# Values of maximum atomic spin moments obtained for crystals of space group I4/mmm

Using VASP with revTPSS, the maximum atomic spin moments were computed for 6 crystals of space group I4/mmm. The table below summarises the results. These calculations were based on structures that had earlier been relaxed with PBE. The mean atomic mass did not come from the calculations. It was obtained directly from the formula of each crystal.

| crystal | mean atomic mass (u) | max. spin moment of an atom (μB) |
|---|---|---|
| NdPd2As2 | 101.4 | 3.040 |
| Sr2Fe2S2OF2 | 45.0 | 3.445 |
| MnFe3Ni4 | 57.2 | 3.121 |
| Fe2Ni5Ir | 74.7 | 2.967 |
| MnFe3Pt4 | 125.3 | 3.526 |
| Fe2Pd | 72.7 | 2.842 |

Of the crystals in the table, MnFe3Pt4 had the largest maximum atomic spin moment, at 3.526 μB, and Fe2Pd the smallest, at 2.842 μB. Knowing the mean atomic mass of a crystal in this table gave little indication of its maximum atomic spin moment.